Below are 11 crystals that contain bismuth with their Poisson's ratio and elastic constant C12, each calculated in UPET using PET-MAD-S 1.6.

| crystal | Poisson's ratio | C12 (GPa) |
|---|---|---|
| Zn6Bi3As (R-3m) | 0.44 | 44.3 |
| AgBiO2 (R-3m) | 0.41 | 61.0 |
| CsRe2BiO8 (P-3m1) | 0.35 | 19.9 |
| In2CuBiSe2 (I-4m2) | 0.33 | 29.8 |
| CdBi2 (I4_122) | 0.32 | 23.1 |
| Ga2InBi2P (P3m1) | 0.29 | 28.1 |
| CaMgBiF (P4/nmm) | 0.29 | 21.6 |
| AlGaBi2 (P-4m2) | 0.27 | 17.2 |
| GaInBiAs (R3m) | 0.27 | 30.8 |
| RbZnBi (P4/nmm) | 0.24 | 10.3 |
| NaMgBi (P4/nmm) | 0.23 | 5.4 |

At the top in elastic constant C12 stands AgBiO2 with 61.0 GPa, at the bottom NaMgBi with 5.4 GPa. Across the table, elastic constants C12 and Poisson's ratios mostly rise together. Not every pair follows the rule. The elastic constant C12 of GaInBiAs is higher than that of CsRe2BiO8, 30.8 GPa against 19.9 GPa, yet its Poisson's ratio, 0.27, is lower than that of CsRe2BiO8, 0.35.